We report the density of states near the Fermi level, distance to the site's neighbours and substitution energy of 8 germanium-doped crystals that contain copper, calculated at the PBEsol level with VASP.

```
crystal    crystal structure                      defect  DOS within 0.4 eV of the Fermi level (states/eV per atom)  mean distance to neighbours (Å)  substitution energy (eV)
Al3Cu2                I4/mmm  Ge-doped, cell of 25 atoms                                                       0.32                            2.796                      0.30
Al3Cu                  P-3m1  Ge-doped, cell of 36 atoms                                                       0.32                            2.781                      0.40
Zr2CuSb3               P-4m2  Ge-doped, cell of 24 atoms                                                       0.59                            2.775                      0.67
MgCuSi                 P-62m  Ge-doped, cell of 27 atoms                                                       0.38                            2.619                     -0.02
Al4CuPt3                  R3  Ge-doped, cell of 32 atoms                                                       0.24                            2.613                      1.65
SrMgCuSb2               P3m1  Ge-doped, cell of 30 atoms                                                       0.48                            2.585                      0.98
Al4CuPt                 R-3m  Ge-doped, cell of 24 atoms                                                       0.33                            2.516                      0.50
LaCu2Si2              I4/mmm  Ge-doped, cell of 25 atoms                                                       0.27                            2.473                      0.09
```

Here the density of states near the Fermi level and the distance to the site's neighbours appear largely unrelated. Ge-doped Zr2CuSb3 shows the highest density of states near the Fermi level in the table, at 0.59 states/eV per atom, while Ge-doped Al4CuPt3 shows the lowest, at 0.24 states/eV per atom. Energies are given for neutral defects, where atoms are exchanged with the pure elements.